**Calculated volume per atom and density of states near the Fermi level of crystals of two elements**

For 18 crystals of two elements, volume per atom and density of states near the Fermi level were computed with SIESTA at the AM05 level and are collected below. The mean atomic mass is not a calculated result but follows from the formula.

| crystal | mean atomic mass (u) | volume per atom (Å³) | DOS within 0.2 eV of the Fermi level (states/eV per atom) |
|---|---|---|---|
| SiC (Cm) | 20.0 | 10.51 | 0.17 |
| VSi2 (Fddd) | 35.7 | 12.41 | 0.49 |
| Ba3N (P6_3/mcm) | 106.5 | 40.26 | 0.59 |
| SiGe (I-4m2) | 50.4 | 16.61 | 0.36 |
| NbMo2 (Fmmm) | 94.9 | 16.01 | 0.53 |
| ZrCu (Cmcm) | 77.4 | 16.84 | 0.91 |
| CdTe (rock salt) | 120.0 | 27.36 | 0.42 |
| CaGa2 (R-3m) | 59.8 | 23.90 | 0.46 |
| CaGa2 (cubic Laves) | 59.8 | 20.08 | 0.46 |
| VN (rock salt) | 32.5 | 8.51 | 0.80 |
| Ru3Mo (Cu3Au type) | 99.8 | 13.81 | 0.87 |
| ZrV2 (cubic Laves) | 64.4 | 16.04 | 1.94 |
| PdSn (Pnma) | 112.6 | 19.11 | 0.24 |
| Al2W (antifluorite) | 79.3 | 18.48 | 1.12 |
| PtH (rock salt) | 98.0 | 8.87 | 0.26 |
| Ge3Sn (P-4m2) | 84.1 | 26.39 | 0.04 |
| NiMo3 (P2/m) | 86.6 | 14.21 | 0.90 |
| AgTe3 (R3m) | 122.7 | 27.48 | 0.57 |

No clear relation between volume per atom and density of states near the Fermi level is apparent in this table.